For 9 crystals of space group Im-3m that contain hydrogen, we calculated density and volume per atom with PBE, using VASP 6.6.1. The results are given in the following table. Note on the table: the mean atomic mass follows from the formula and is not an output of the calculations.

| crystal | density (g/cm³) | mean atomic mass (u) | volume per atom (Å³) |
|---|---|---|---|
| LiH3 | 0.75 | 2.5 | 5.53 |
| Ca3H4 | 1.87 | 17.8 | 15.77 |
| ZrH3 | 4.90 | 23.6 | 7.99 |
| LuH4 | 5.46 | 35.8 | 10.89 |
| Sn3H | 5.66 | 89.3 | 26.20 |
| Sn4H | 6.59 | 95.2 | 23.99 |
| MoH3 | 6.61 | 24.7 | 6.22 |
| Mo3H | 8.03 | 72.2 | 14.94 |
| Pb4H | 9.91 | 166.0 | 27.80 |

When the crystals are compared pairwise, the one with the larger volume per atom mostly has the higher mean atomic mass too. Against this trend, Ca3H4 has a larger volume per atom than LuH4 (15.77 Å³ versus 10.89 Å³), and still the mean atomic mass of Ca3H4 is lower: 17.8 u against 35.8 u.